Below are the lattice parameter a and bulk modulus of 9 crystals of space group P1 that contain chlorine. All values were calculated with PET-MAD-S 1.6+D3(BJ) using UPET 0.3.1. Keep in mind that these results say nothing about whether every crystal here can actually be made. Some exist only on paper.

| crystal | a (Å) | bulk modulus (GPa) |
|---|---|---|
| Nb2Br3Cl5 | 6.89 | 17.3 |
| Ti2Br3Cl5 | 6.05 | 13.4 |
| HfTiBr5Cl3 | 6.25 | 12.9 |
| ZrHfBr7Cl | 6.50 | 12.5 |
| Zr2Br5Cl3 | 6.42 | 12.4 |
| Zr2Br7Cl | 6.50 | 12.3 |
| HfTiBrCl7 | 6.18 | 12.2 |
| Zr2Br3Cl5 | 6.35 | 12.0 |
| ZrHfBr3Cl5 | 6.34 | 11.7 |

As far as this table goes, the lattice parameter a and the bulk modulus look unrelated.